### Films with (110) faces, mean nearest-neighbour distance, surface energy and work function

Listed below are mean nearest-neighbour distance, surface energy and work function of 11 films with (110) faces. All values were calculated with r2SCAN using the unnamed code.

| crystal | crystal structure | film | mean nearest-neighbour distance (Å) | surface energy (J/m²) | work function (eV) |
|---|---|---|---|---|---|
| TiN(110) | rock salt | 5.9 Å | 2.001 | 3.034 | 3.2 |
| BeNi(110) | CsCl type | 7.3 Å | 2.217 | 2.569 | 5.2 |
| NiCu(110) | P4/mmm | 15.7 Å | 2.452 | 2.196 | 4.9 |
| V8Au(110) | I4/mmm | 12.5 Å | 2.544 | 3.225 | 4.7 |
| Sc6As2S(110) | C2/m | 7.0 Å | 2.616 | 1.484 | 3.4 |
| Mo(110) | bcc | 11.1 Å | 2.652 | 3.076 | 4.5 |
| ZrPtSn(110) | half-Heusler | 13.6 Å | 2.706 | 1.915 | 4.2 |
| ScRh(110) | CsCl type | 11.3 Å | 2.724 | 1.739 | 4.0 |
| YPtSb(110) | half-Heusler | 11.5 Å | 2.771 | 1.244 | 3.6 |
| TiAl(110) | P4/mmm | 8.0 Å | 2.773 | 1.808 | 4.1 |
| LaAs(110) | rock salt | 19.7 Å | 3.033 | 1.217 | 3.4 |

Surface energy and mean nearest-neighbour distance tend to move in opposite directions in this table. The tendency fails for Mo(110) and NiCu(110): surface energy 3.076 J/m² against 2.196 J/m², mean nearest-neighbour distance 2.652 Å against 2.452 Å. The crystal with the higher surface energy, Mo(110), has the larger mean nearest-neighbour distance.

Mean nearest-neighbour distance values of 2.544 Å for V8Au(110) and 2.001 Å for TiN(110) give another exception: the mean nearest-neighbour distance of V8Au(110) is larger, although its surface energy is higher (3.225 J/m² against 3.034 J/m²). The mean nearest-neighbour distance is largest for LaAs(110) and smallest for TiN(110). With surface energy 3.034 J/m² for TiN(110) and 3.076 J/m² for Mo(110), the two are close, yet their mean nearest-neighbour distances differ clearly: 2.001 Å against 2.652 Å.